# Films that contain oxygen: mean nearest-neighbour distance and surface energy

In this exercise we look at 7 films that contain oxygen. Their mean nearest-neighbour distance and surface energy were calculated with PET-OMAD-S+D3(BJ), using UPET 0.3.1, and are listed in the table.

| crystal | crystal structure | film | mean nearest-neighbour distance (Å) | surface energy (J/m²) |
|---|---|---|---|---|
| LiBO2(110) | I-42d | 8.9 Å | 1.55 | 1.30 |
| Na3VO4(100) | I-42m | 5.0 Å | 1.88 | 0.97 |
| SrCaTi2O6(100) | I-42m | 5.4 Å | 1.94 | 1.39 |
| SrNiO3(10-10) | P6_3mc | 18.5 Å | 2.00 | 1.00 |
| Mg3ZnO4(11-20) | R-3m | 4.5 Å | 2.03 | 2.69 |
| HfO2(100) | P4_2/nmc | 8.9 Å | 2.04 | 2.09 |
| CdSnO3(11-20) | R-3 | 5.5 Å | 2.05 | 1.40 |

- For the surface energy, the extremes are Mg3ZnO4(11-20) at 2.69 J/m² and Na3VO4(100) at 0.97 J/m².
- A larger mean nearest-neighbour distance mostly goes with a higher surface energy in this table.
- CdSnO3(11-20) goes against this tendency. Its mean nearest-neighbour distance is larger than that of Mg3ZnO4(11-20) (2.05 Å against 2.03 Å), yet its surface energy, 1.40 J/m², is lower than the 2.69 J/m² of Mg3ZnO4(11-20).
- Although HfO2(100) and CdSnO3(11-20) match closely in mean nearest-neighbour distance, at 2.04 Å and 2.05 Å, their surface energy is clearly different, 2.09 J/m² against 1.40 J/m².